### Table of lattice parameter c, density and mean nearest-neighbour distance: crystals of space group Cm that contain nitrogen

For 8 crystals of space group Cm that contain nitrogen, the lattice parameter c, density and mean nearest-neighbour distance were calculated with revTPSS, using VASP. The values are collected below.

```
crystal    c (Å)  density (g/cm³)  mean nearest-neighbour distance (Å)
Al5InN6     7.56             4.09                                1.911
Y2Sc3AlN6   6.49             4.77                                2.175
Al2Ga3BN6   7.36             4.85                                1.800
Y2AlGa3N6   8.99             5.31                                1.978
Al2In3BN6   7.93             5.59                                1.854
ScGaIn2N4   5.99             5.76                                2.050
Y2AlIn3N6   6.72             6.83                                2.210
Ta2NbN3     5.87            12.65                                2.218
```

As a tendency, the crystals with the larger mean nearest-neighbour distances are those with the smaller lattice parameters c, with some exceptions. Y2AlGa3N6 and Al2Ga3BN6 go the other way. Although the mean nearest-neighbour distance of Y2AlGa3N6 is larger (1.978 Å versus 1.800 Å), its lattice parameter c of 8.99 Å is larger than the 7.36 Å found for Al2Ga3BN6. The tendency also breaks for Y2AlIn3N6 and ScGaIn2N4. The mean nearest-neighbour distance is larger for Y2AlIn3N6 (2.210 Å) than for ScGaIn2N4 (2.050 Å), yet the lattice parameter c is larger for Y2AlIn3N6 (6.72 Å) than for ScGaIn2N4 (5.99 Å). No crystal here has a lattice parameter c above that of Y2AlGa3N6, which is 8.99 Å, and none has one below that of Ta2NbN3, which is 5.87 Å.